Distance to the site's neighbours, change in volume per atom and substitution energy for a set of phosphorus-doped crystals

The table below lists the distance to the site's neighbours, change in volume per atom and substitution energy of 12 phosphorus-doped crystals. All values were calculated with MACE-MPA-0 in MACE.

```
crystal      crystal structure                     defect  mean distance to neighbours (Å)  change in volume (%)  substitution energy (eV)
Si7C                     P-43m  P-doped, cell of 32 atoms                             1.99                 −0.44                    −0.191
SiGe                  wurtzite  P-doped, cell of 48 atoms                             2.37                 −0.83                    −0.183
Si3Ge                    P-4m2  P-doped, cell of 32 atoms                             2.35                 −1.23                    −0.125
Si                     diamond  P-doped, cell of 32 atoms                             2.35                 −0.88                    −0.032
NiAsSe                   P2_13  P-doped, cell of 24 atoms                             2.36                 −1.28                     0.071
GeSn                       R3m  P-doped, cell of 30 atoms                             2.50                 −0.31                     0.290
TiSi4C5                     Cm  P-doped, cell of 30 atoms                             1.83                 −1.09                     0.492
MgTe                  wurtzite  P-doped, cell of 36 atoms                             2.47                 −1.03                     0.756
Cd2TeSe                   P3m1  P-doped, cell of 36 atoms                             2.52                 −1.90                     0.854
Cd3Hg3Te4S2                 Pm  P-doped, cell of 24 atoms                             2.51                 −3.05                     0.916
Cd2HgTeS2                 P3m1  P-doped, cell of 24 atoms                             2.52                 −0.26                     1.077
ZrSn3S8                   R-3m  P-doped, cell of 24 atoms                             2.56                  1.08                     1.736
```

We see no clear trend connecting the change in volume per atom to the distance to the site's neighbours here. The change in volume per atom is largest for P-doped ZrSn3S8 (1.08 %) and smallest for P-doped Cd3Hg3Te4S2 (−3.05 %). Of the crystals in the table, 3 contain cadmium. Their mean change in volume per atom is −1.74 %, while the others average −0.67 %.